**Longitudinal speed of sound, Young's modulus and Poisson's ratio for a set of crystals that contain silicon**

For 16 crystals that contain silicon, the longitudinal speed of sound, Young's modulus and Poisson's ratio given below were obtained from PBEsol calculations carried out in the unnamed plane-wave code.

\begin{tabular}{lrrrr}
\hline
crystal & structure & longitudinal speed of sound (km/s) & Young's modulus (GPa) & Poisson's ratio \\
\hline
CrSi2 & P6\_422 & 9.2 & 397.27 & 0.19 \\
CaSiO3 & cubic perovskite & 10.3 & 395.62 & 0.22 \\
Ti2TaSi6 & C222 & 7.8 & 330.96 & 0.17 \\
LiCoIrSi & F-43m & 5.9 & 302.36 & 0.27 \\
ZrTa2NbSi2 & Fmm2 & 5.9 & 301.39 & 0.24 \\
TiVSi2Ge2 & F222 & 7.2 & 278.05 & 0.20 \\
HfSi2 & Cmcm & 5.8 & 246.48 & 0.20 \\
VMo2SiC4 & P3m1 & 7.2 & 165.49 & 0.37 \\
Si13Ge & R3 & 8.2 & 149.64 & 0.23 \\
Si3Sn & C2/m & 6.2 & 118.21 & 0.24 \\
SiGeSn4N8 & Pm & 5.7 & 113.92 & 0.35 \\
Si5Sn3 & Pmm2 & 5.3 & 92.90 & 0.27 \\
ZnSiSbAs & I2\_12\_12\_1 & 4.8 & 92.28 & 0.26 \\
SiSn & Pmm2 & 4.7 & 77.28 & 0.29 \\
Zn2Si & antifluorite & 4.6 & 66.49 & 0.37 \\
AlAgSiTe3Se & P1 & 3.4 & 48.20 & 0.26 \\
\hline
\end{tabular}

- The longitudinal speed of sound ranges from 3.4 km/s for AlAgSiTe3Se to 10.3 km/s for CaSiO3.
- Young's modulus and longitudinal speed of sound are positively correlated in this set: crystals whose Young's modulus is higher mostly have a higher longitudinal speed of sound.
- This does not apply to every pair. LiCoIrSi has a higher Young's modulus than Si13Ge (302.36 GPa and 149.64 GPa) and nevertheless a lower longitudinal speed of sound (5.9 km/s and 8.2 km/s).